This page gives calculated density and mean nearest-neighbour distance for 7 crystals that contain tantalum. The calculations were done in UPET at the PET-OMAD-S level. The mean atomic mass column is taken from the formula rather than from the calculations.

```
crystal	structure	density (g/cm³)	mean nearest-neighbour distance (Å)	mean atomic mass (u)
Ta4NbWC6	P3m1	13.7	2.205	89
Ta3WSi4C8	I-4m2	8.1	1.948	58
TiTa2Al	P4/mmm	10.8	2.795	109
TaPO4	Cmmm	8.0	1.776	46
TaC	P6_3mc	11.6	2.070	96
TaNb3P4	Pm	7.3	2.442	73
Ta3VO10	Amm2	5.5	1.822	54
```

Ta4NbWC6 comes out with the highest density, at 13.7 g/cm³, while Ta3VO10 has the lowest density, at 5.5 g/cm³. On the whole, the density and the mean atomic mass go up together: a higher density tends to come with a higher mean atomic mass. The trend breaks for Ta4NbWC6 and TiTa2Al. Ta4NbWC6 has a density of 13.7 g/cm³ and TiTa2Al one of 10.8 g/cm³, yet the mean atomic mass is 89 u for Ta4NbWC6 and 109 u for TiTa2Al, so lower for Ta4NbWC6. Why is TiTa2Al less dense than Ta4NbWC6 when its atoms are heavier? They take up more room, at 16.8 Å³ per atom against 10.8 Å³, and that more than offsets the extra mass. If we split the table, the 3 crystals that contain carbon average 11.1 g/cm³ in density, and the remaining ones 7.9 g/cm³.